**Computed change in volume per atom and distance to the site's neighbours for point defects in crystals that contain sulfur**

The table collects the calculated change in volume per atom and distance to the site's neighbours of 17 point defects in crystals that contain sulfur, obtained with SevenNet-0+D3(BJ) as implemented in SevenNet 0.13.0.

```
crystal     crystal structure                                                                 defect  change in volume (%)  mean distance to neighbours (Å)
Hf3Se2S4                   Cm                                             As-doped, cell of 27 atoms                   0.7                            2.674
Al4Se3S                  P3m1                                                                 25% As                   1.7                            2.391
SrS                 rock salt                                              O-doped, cell of 32 atoms                  -2.2                            2.809
GaIn3Se2S2               P3m1                                                               16.7% Pb                   0.4                            2.869
Cd8Se3S5                 P3m1                                                               12.5% Al                  -2.9                            2.486
TiSnS4                   P3m1                                             In-doped, cell of 24 atoms                   0.4                            2.586
Ga2SeS                    R3m                                                                 25% Cd                   5.7                            2.506
IrS2                     Pnma                                              P-doped, cell of 48 atoms                  -0.3                            2.306
WMo3S8                   Pmm2                                              P-doped, cell of 24 atoms                  -0.4                            2.433
GaS                  P6_3/mmc  Ge-doped, −2.25% biaxial strain in the (0001) plane, cell of 32 atoms                   0.2                            2.361
WMoTeS3                  P3m1                                                               16.7% As                  -0.8                            2.563
WS2                  P6_3/mmc                                             Li-doped, cell of 24 atoms                   1.2                            2.381
CdS                      Imm2                     6.25% As, +0.75% biaxial strain in the (110) plane                   0.6                            2.586
ZrSnS4                   P2/m                                                                6.25% P                  -0.9                            2.592
Ga4In4Se7S                 Pm                                                                 25% Pb                   4.0                            2.756
GaInS2                  P-3m1                      25% Zn, +0.75% biaxial strain in the (0001) plane                  -1.4                            2.350
WMoS4                   P-6m2                                             Fe-doped, cell of 24 atoms                   1.3                            2.332
```

- The distance to the site's neighbours is largest for GaIn3Se2S2 with 16.7% Pb (2.869 Å) and smallest for P-doped IrS2 (2.306 Å).
- A clear correlation between change in volume per atom and distance to the site's neighbours is not found in the present data.
- For the remaining crystals the mean distance to the site's neighbours is 2.500 Å, whereas for the 3 crystals that contain indium it is 2.658 Å.